Computed minimum direct gap and ionisation energy for a set of films that contain gallium

Calculations with r2SCAN in GPAW supply the minimum direct gap and ionisation energy of the 7 films that contain gallium gathered in the following table. Structural relaxation preceded these calculations and was done with PBEsol.

\begin{tabular}{lrrrr}
\hline
crystal & crystal structure & film & minimum direct gap (eV) & ionisation energy (eV) \\
\hline
Al2GaInP4(010) & Cm & 5.9 Å & 0.768 & 5.72 \\
GaCuSe2(110) & I-42d & 5.9 Å & 1.085 & 5.49 \\
GaAs(110) & zinc blende & 18.1 Å & 1.261 & 5.17 \\
Ga2InP3(010) & Imm2 & 17.7 Å & 1.853 & 5.53 \\
AlGa2P3(100) & I-4m2 & 7.7 Å & 2.112 & 5.78 \\
GaN(110) & zinc blende & 9.5 Å & 2.157 & 6.07 \\
Ga2O3(100) & C2/m & 11.9 Å & 2.907 & 7.41 \\
\hline
\end{tabular}

Crystals with a higher ionisation energy mostly have a larger minimum direct gap as well. Against this tendency, Al2GaInP4(010) has a higher ionisation energy than GaAs(110) (5.72 eV against 5.17 eV) but a smaller minimum direct gap (0.768 eV against 1.261 eV).

Despite almost equal ionisation energies, 5.72 eV for Al2GaInP4(010) and 5.78 eV for AlGa2P3(100), the two differ clearly in minimum direct gap: 0.768 eV against 2.112 eV. At the top of the range in ionisation energy stands Ga2O3(100) with 7.41 eV, while GaAs(110), with 5.17 eV, sits at the bottom.